# Calculated band gap and maximum zone-centre phonon frequency without LO shift of crystals of space group Amm2

We compute the band gap and maximum zone-centre phonon frequency without LO shift of 10 crystals of space group Amm2 with PBE, using the unnamed plane-wave code, and collect the results in the table below. The mean atomic mass does not come from the calculations but follows directly from the formula.

```
crystal     band gap (eV)  mean atomic mass (u)  max. phonon at Γ, no LO shift (cm⁻¹)
Ga4SbAsP2            0.00                 67.19                                329.42
Ga3InAs4             0.00                 77.96                                240.05
Ta6CN5               0.00                 97.31                                752.27
In4SbAs2P            0.00                 95.23                                275.14
PbP2H5CI3            0.74                 55.57                               3080.26
Ga3InP4              0.89                 55.99                                350.17
MgZnSn4O10           1.29                 45.28                                705.77
YTaPb2O6             2.84                 78.03                                768.25
Ba2VSbO6             2.84                 54.34                                823.15
NaScZr2O6            3.19                 34.64                                777.25
```

The table spans maximum zone-centre phonon frequency without LO shift values between 240.05 cm⁻¹, for Ga3InAs4, and 3080.26 cm⁻¹, for PbP2H5CI3. The band gap and the maximum zone-centre phonon frequency without LO shift follow a common trend: where the band gap is larger, the maximum zone-centre phonon frequency without LO shift is usually higher too. YTaPb2O6 and PbP2H5CI3 illustrate a departure: the band gap is 2.84 eV for YTaPb2O6 and 0.74 eV for PbP2H5CI3, but the maximum zone-centre phonon frequency without LO shift of YTaPb2O6 (768.25 cm⁻¹) is lower than that of PbP2H5CI3 (3080.26 cm⁻¹). Another exception involves Ta6CN5 and Ga3InP4. Here Ga3InP4 shows the larger band gap, 0.89 eV against 0.00 eV, and nevertheless a lower maximum zone-centre phonon frequency without LO shift, 350.17 cm⁻¹ against 752.27 cm⁻¹ for Ta6CN5. The 3 crystals that contain arsenic have a mean maximum zone-centre phonon frequency without LO shift of 281.54 cm⁻¹, and the remaining ones a mean maximum zone-centre phonon frequency without LO shift of 1036.73 cm⁻¹.